For 9 crystals of space group R-3m that contain zirconium, the bulk modulus, basal-plane phonon-limited resistivity at 300 K and electron mean free path at 300 K listed here were obtained from calculations with PBEsol, carried out in the unnamed code.

```
crystal  bulk modulus (GPa)  basal-plane phonon-limited resistivity at 300 K (μΩ cm)  electron mean free path at 300 K (nm)
ZrTaC2                  289                                                       16                                   7.01
ScZrN2                  240                                                       11                                   9.21
LaZrN2                  194                                                       16                                   8.40
ZrTaSi2                 143                                                       46                                   2.83
ZrNiSi4                 141                                                       41                                  10.36
ZrTaGe2                 141                                                       46                                   3.45
ZrNbSi2                 140                                                       46                                   3.10
Zr3Mo2                  138                                                       64                                   2.58
Li5Zr2                   26                                                       80                                   2.35
```

The bulk modulus ranges from 26 GPa for Li5Zr2 to 289 GPa for ZrTaC2. Crystals with a higher basal-plane phonon-limited resistivity at 300 K tend, on the whole, to have a lower bulk modulus. An exception is found in ZrTaSi2 and ZrNiSi4. The basal-plane phonon-limited resistivity at 300 K of ZrTaSi2 is higher (46 μΩ cm against 41 μΩ cm), but its bulk modulus, at 143 GPa, is higher than that of ZrNiSi4, at 141 GPa.